Using GPAW with PBE+D3(BJ), the formation energy and minimum direct gap were calculated for 16 crystals that contain oxygen. The table shows the results. Unlike the other columns, the mean atomic mass is not calculated but taken from the formula.

```
crystal,mean atomic mass (u),formation energy (eV/atom),minimum direct gap (eV)
NiPtO4 (C2/m),52.96,-0.5299,0.550
NiO2 (I4/m),30.23,-0.6261,0.579
ZnSn2O3 (P2_1/m),58.47,-1.2153,0.854
TaVMo2O11 (R3m),39.99,-2.1615,1.304
CdPb3O4 (P4mm),99.75,-1.0116,1.617
Hg6Si2O7 (C2/m),91.45,-1.2664,1.715
MgSn3O4 (P4mm),55.55,-1.5628,1.834
YAlO3 (R3m),32.78,-2.6897,2.186
GeO2 (P4_2/nmc),34.88,-1.4987,2.226
Bi2BrClO2 (P2_1/m),94.22,-1.3397,2.368
CrWO6 (Pm),41.48,-1.8123,2.463
Al2SbPO8 (P222),27.89,-1.8762,2.960
AlBiO3 (R3c),56.79,-2.1408,2.996
MgTiO3 (P4mm),24.03,-2.7460,3.216
Si3Bi2O9 (P6_3/m),46.16,-2.2435,3.526
Li2O (antifluorite),9.96,-1.9499,5.432
```

In most cases, a crystal with a higher formation energy has a smaller minimum direct gap. Bi2BrClO2 goes against this tendency. Its formation energy is higher than that of TaVMo2O11 (-1.3397 eV/atom against -2.1615 eV/atom), yet its minimum direct gap, 2.368 eV, is larger than the 1.304 eV of TaVMo2O11. A second exception involves Al2SbPO8 and YAlO3. Al2SbPO8 has the higher formation energy (-1.8762 eV/atom against -2.6897 eV/atom), yet its minimum direct gap of 2.960 eV is larger than the 2.186 eV found for YAlO3. At the top of the range of minimum direct gap is Li2O with 5.432 eV. At the bottom is NiPtO4 with 0.550 eV.